We use Elk with revPBE to calculate the minimum direct gaps of 6 crystals that contain gallium. The table shows the results. We first relax all structures with PBE and then carry out the calculations on them. The column for mean atomic mass needs no calculation, since the formula alone determines it.

```
crystal            mean atomic mass (u)  minimum direct gap (eV)
GaInP2 (P-4m2)                     61.6                     0.85
Al2GaSb2As (P3m1)                  73.7                     0.39
Ga3As2P (I-4m2)                    65.0                     0.67
CaYGaO4 (I4mm)                     37.5                     4.34
GaN (wurtzite)                     41.9                     1.75
YGaPbO4 (I4mm)                     61.4                     1.67
```

CaYGaO4 has the largest minimum direct gap in the table (4.34 eV), and Al2GaSb2As has the smallest minimum direct gap (0.39 eV). When we rank the crystals by minimum direct gap and by mean atomic mass, one ranking turns out to be the other read backwards.